**Crystals that contain oxygen and their band gap and effective electron mass**

The following table gives the band gap and effective electron mass of 17 crystals that contain oxygen, as calculated with mBJ in VASP. Before these calculations, the structures were relaxed with r2SCAN. The mean atomic mass given in the table was not a result of the calculations but followed directly from the chemical formula. Calculations of this kind did not establish whether all of these crystals could be made, and some of them existed only on paper.

| crystal | structure | band gap (eV) | mean atomic mass (u) | electron mass (mₑ) |
|---|---|---|---|---|
| Sn2Pb3O7 | Cmcm | 3.0 | 80.9 | 1.017 |
| TaBiO4 | P-4m2 | 2.2 | 75.7 | 1.022 |
| Ba2SrSn4PbO12 | I4/mmm | 2.5 | 61.8 | 0.259 |
| Sr2HfSnO6 | Fm-3m | 5.7 | 56.8 | 0.410 |
| ZrHfO4 | Pc | 5.0 | 55.6 | 2.041 |
| Ba2VInO6 | Fm-3m | 2.5 | 53.6 | 3.129 |
| LuY2ScO6 | R3 | 5.5 | 49.4 | 1.633 |
| HfTiO4 | Pc | 3.8 | 48.4 | 2.241 |
| MgZnIn4O8 | F-43m | 3.6 | 48.4 | 0.343 |
| BaHfAl2O6 | P4/mmm | 3.4 | 46.6 | 0.687 |
| MgZnCdO3 | Cmc2_1 | 2.7 | 41.7 | 0.392 |
| BaHfSi3O9 | P-6c2 | 7.3 | 38.9 | 2.474 |
| AlInO3 | C2/m | 4.5 | 38.0 | 0.392 |
| Ge3N2O3 | Cmc2_1 | 2.9 | 36.7 | 0.287 |
| ZrTi2O6 | Immm | 2.7 | 31.4 | 1.691 |
| TiO2 | Pbca | 3.2 | 26.6 | 1.892 |
| Na6AsPO8 | P23 | 7.1 | 23.2 | 0.744 |

No clear relation between the effective electron mass and the band gap was evident in this table. Averaged over the 3 crystals that contain titanium, the effective electron mass was 1.941 mₑ, compared with 1.059 mₑ for the remaining crystals. Among these crystals, Ba2SrSn4PbO12 had the smallest effective electron mass (0.259 mₑ) and Ba2VInO6 the largest (3.129 mₑ).